### Mean nearest-neighbour distance, surface energy and work function for a set of films with (110) faces

The table below lists the mean nearest-neighbour distance, surface energy and work function of 11 films with (110) faces, all calculated with LDA in VASP.

<table>
<tr><th>crystal</th><th>crystal structure</th><th>film</th><th>mean nearest-neighbour distance (Å)</th><th>surface energy (J/m²)</th><th>work function (eV)</th></tr>
<tr><td>Li(110)</td><td>fcc</td><td>7.6 Å</td><td>2.978</td><td>0.6</td><td>3.09</td></tr>
<tr><td>CeTe(110)</td><td>CsCl type</td><td>8.0 Å</td><td>3.192</td><td>0.8</td><td>3.10</td></tr>
<tr><td>TiN(110)</td><td>rock salt</td><td>8.9 Å</td><td>2.020</td><td>3.2</td><td>3.40</td></tr>
<tr><td>NbAs(110)</td><td>I4_1md</td><td>8.5 Å</td><td>2.542</td><td>2.3</td><td>4.28</td></tr>
<tr><td>TiTaSi4(110)</td><td>F222</td><td>8.2 Å</td><td>2.491</td><td>2.8</td><td>4.46</td></tr>
<tr><td>MnZn2Ni(110)</td><td>P4/mmm</td><td>7.4 Å</td><td>2.432</td><td>2.1</td><td>4.75</td></tr>
<tr><td>CoCuAg(110)</td><td>I4mm</td><td>7.4 Å</td><td>2.409</td><td>1.7</td><td>4.86</td></tr>
<tr><td>ZnSnSb2(110)</td><td>I-42d</td><td>6.6 Å</td><td>2.647</td><td>0.6</td><td>4.92</td></tr>
<tr><td>AlNi(110)</td><td>CsCl type</td><td>12.0 Å</td><td>2.424</td><td>1.9</td><td>4.97</td></tr>
<tr><td>Fe2CoNi(110)</td><td>P4/mmm</td><td>3.4 Å</td><td>2.368</td><td>3.1</td><td>5.12</td></tr>
<tr><td>TiAu4(110)</td><td>I4/m</td><td>9.1 Å</td><td>2.733</td><td>1.7</td><td>5.33</td></tr>
</table>

Looking at the mean nearest-neighbour distance, the extremes are CeTe(110) at 3.192 Å and TiN(110) at 2.020 Å. There is a general tendency for the mean nearest-neighbour distance to be smaller where the surface energy is higher, with some exceptions. One pair that goes against the trend is NbAs(110) and CoCuAg(110). The surface energy is 2.3 J/m² for NbAs(110) and 1.7 J/m² for CoCuAg(110), while the mean nearest-neighbour distance is 2.542 Å and 2.409 Å, so the mean nearest-neighbour distance of NbAs(110) is larger despite its higher surface energy.